Crystals of space group P4/mmm: computed degree of spin polarisation near the Fermi level, maximum atomic spin moment and density of states near the Fermi level

We calculated the degree of spin polarisation near the Fermi level, maximum atomic spin moment and density of states near the Fermi level of 10 crystals of space group P4/mmm. The method was r2SCAN, and the program was VASP. The results are in the table. Before these calculations, the structures were relaxed with PBE. The mean atomic mass was not a result of the calculations. It followed from the formula.

| crystal | degree of spin polarisation (%) | mean atomic mass (u) | max. spin moment of an atom (μB) | DOS within 0.2 eV of the Fermi level (states/eV per atom) |
|---|---|---|---|---|
| BaSrRu2O6 | 62 | 52.3 | 1.5 | 0.3 |
| SrFe2PbO6 | 35 | 50.3 | 3.4 | 0.1 |
| MnFePt6 | 4 | 160.2 | 4.1 | 0.6 |
| La2TiMnO6 | 23 | 47.7 | 3.8 | 0.3 |
| Mn6PdRuN2 | 23 | 56.5 | 3.6 | 0.8 |
| CoCu3 | 24 | 62.4 | 2.0 | 0.4 |
| HfCrN2 | 40 | 64.6 | 3.1 | 0.3 |
| Sr2HfRuO6 | 100 | 55.1 | 1.5 | 0.2 |
| Fe6PtGe | 58 | 75.3 | 3.0 | 0.7 |
| KScFe2O4 | 51 | 32.5 | 3.3 | 0.2 |

We saw a tendency in the table. Where the maximum atomic spin moment was larger, the degree of spin polarisation near the Fermi level was mostly lower. The tendency failed for KScFe2O4 and CoCu3. KScFe2O4 had a larger maximum atomic spin moment (3.3 μB against 2.0 μB). But its degree of spin polarisation near the Fermi level of 51 % was higher than the 24 % of CoCu3.

The 3 crystals that contain manganese had a mean degree of spin polarisation near the Fermi level of 17 %. The others averaged 53 %. The degree of spin polarisation near the Fermi level was highest for Sr2HfRuO6 (100 %) and lowest for MnFePt6 (4 %).